The table below collects the minimum direct gaps for 9 crystals of three elements, computed with WC in GPAW. These calculations start from structures relaxed earlier with another method, namely PBEsol. One column doesn't come from the calculations at all. The mean atomic mass follows directly from each formula.

```
crystal  structure  mean atomic mass (u)  minimum direct gap (eV)
ZrHfO4      P2_1/m                    56                      4.3
SnPbTe2     P4/nmm                   145                      0.2
Sr3SeS2      P-3m1                    68                      2.6
Ga2InP3       Imm2                    58                      1.2
SrTiO3        Imma                    37                      2.0
BPO4           I-4                    18                      8.0
Ag5PS4      Cmc2_1                    70                      0.8
AlGa4N5        I-4                    38                      2.3
AlI3O9        P6_3                    42                      3.1
```

There's a trend here: go to a larger minimum direct gap and the mean atomic mass tends to be lower. Not every pair fits. With 4.3 eV, ZrHfO4 has a larger minimum direct gap than SrTiO3 (2.0 eV), and still its mean atomic mass of 56 u is higher than that of SrTiO3, 37 u. If we look down the minimum direct gap column, BPO4 has the largest minimum direct gap, 8.0 eV, while SnPbTe2 has the smallest minimum direct gap, 0.2 eV. Here's one grouping: 4 crystals that contain oxygen, with a mean minimum direct gap of 4.3 eV, and the others, with a mean of 1.4 eV.